# Crystals of space group Cm: effective hole mass, effective electron mass and minimum direct gap

The following table collects the calculated effective hole mass, effective electron mass and minimum direct gap of 7 crystals of space group Cm. The calculations were carried out in VASP at the LDA level. All calculations use structures relaxed beforehand with PBEsol. Mean atomic masses are included for reference. They are fixed by the formula and are not calculated quantities.

| crystal | hole mass (mₑ) | mean atomic mass (u) | electron mass (mₑ) | minimum direct gap (eV) |
|---|---|---|---|---|
| Mg2ZnHgTe4 | 0.3 | 103.1 | 0.09 | 0.8 |
| Zn3HgSe4 | 0.1 | 89.1 | 0.04 | 0.4 |
| Mg2ZnPbTe4 | 0.5 | 103.9 | 0.33 | 1.5 |
| Zn3HgS4 | 0.3 | 65.6 | 0.12 | 1.0 |
| Zn3HgTe4 | 0.1 | 113.4 | 0.05 | 0.5 |
| Si9Ge | 0.2 | 32.5 | 0.26 | 0.8 |
| Al3GaO6 | 3.7 | 24.7 | 0.36 | 4.1 |

The largest minimum direct gap in the table belongs to Al3GaO6, with 4.1 eV, and the smallest to Zn3HgSe4, with 0.4 eV. A larger effective hole mass goes, as a rule, with a larger minimum direct gap. A mean minimum direct gap of 0.7 eV is found for the 4 crystals that contain mercury, and one of 2.1 eV for the rest.